I run PBEsol calculations in GPAW for 8 films with (101) faces, and the table shows the resulting mean nearest-neighbour distance, surface energy and density of states near the Fermi level.

| crystal | crystal structure | film | mean nearest-neighbour distance (Å) | surface energy (J/m²) | DOS within 0.2 eV of the Fermi level (states/eV per atom) |
|---|---|---|---|---|---|
| Cu2GeSe4(101) | I-42m | 9.5 Å | 2.3145 | 0.356 | 0.634 |
| RhPb2(101) | I4/mcm | 11.0 Å | 2.7810 | 0.736 | 0.644 |
| CuO(101) | P4_2/mmc | 7.6 Å | 1.8666 | 0.777 | 0.693 |
| SrCo2As2(101) | I4/mmm | 3.7 Å | 2.4145 | 1.131 | 0.842 |
| SrCo2Ge2(101) | I4/mmm | 11.2 Å | 2.4018 | 1.446 | 0.639 |
| TiGa(101) | P4/mmm | 9.1 Å | 2.7390 | 1.750 | 1.074 |
| Ta2Si(101) | I4/mcm | 5.8 Å | 2.5582 | 2.860 | 0.865 |
| Fe2B(101) | I4/mcm | 6.4 Å | 2.0561 | 3.133 | 0.840 |

I see a tendency for the density of states near the Fermi level to be higher in crystals whose surface energy is higher. Against this tendency, SrCo2Ge2(101) has a higher surface energy than CuO(101) (1.446 J/m² against 0.777 J/m²) and yet a lower density of states near the Fermi level (0.639 states/eV per atom against 0.693 states/eV per atom). Of all the crystals here, Fe2B(101) comes out with the highest surface energy (3.133 J/m²), while Cu2GeSe4(101) has the lowest (0.356 J/m²).